**Distance to the site's neighbours and substitution energy for boron-doped crystals**

Listed here are 12 boron-doped crystals with their distance to the site's neighbours and substitution energy. All values were calculated with SevenNet-l3i5 in SevenNet 0.13.0.

\begin{tabular}{lrrrr}
\hline
crystal & crystal structure & defect & mean distance to neighbours (Å) & substitution energy (eV) \\
\hline
Hf5C2N3 & R-3m & B-doped, cell of 30 atoms & 2.333 & 0.982 \\
HfNb2CN2 & P-3m1 & B-doped, cell of 24 atoms & 2.257 & 0.094 \\
MgSiO3 & C2/c & B-doped, cell of 40 atoms & 1.514 & 3.637 \\
TaC & rock salt & B-doped, cell of 32 atoms & 2.287 & 0.129 \\
HfTa3C4 & Pm-3m & B-doped, cell of 32 atoms & 2.296 & 0.549 \\
ZrN & rock salt & B-doped, cell of 54 atoms & 2.333 & 1.618 \\
Zn6SeS5 & P3m1 & B-doped, cell of 36 atoms & 2.003 & 2.115 \\
Si2GeSnC2 & P3m1 & B-doped, cell of 36 atoms & 1.980 & 0.324 \\
Zr2SnC & P6\_3/mmc & B-doped, cell of 32 atoms & 2.377 & 0.803 \\
C & – & B-doped, sheet, cell of 32 atoms & 1.534 & -0.005 \\
Ti2Pt2SiGe & R3m & B-doped, cell of 24 atoms & 2.515 & 2.407 \\
MoSi4C5 & P3m1 & B-doped, cell of 40 atoms & 1.750 & 1.016 \\
\hline
\end{tabular}

Among these crystals, the largest distance to the site's neighbours belongs to B-doped Ti2Pt2SiGe, at 2.515 Å, and the smallest to B-doped MgSiO3, at 1.514 Å. Between substitution energy and distance to the site's neighbours, the table shows no evident trend. Only neutral defects are considered. The energies take the pure elements as the source and sink of exchanged atoms.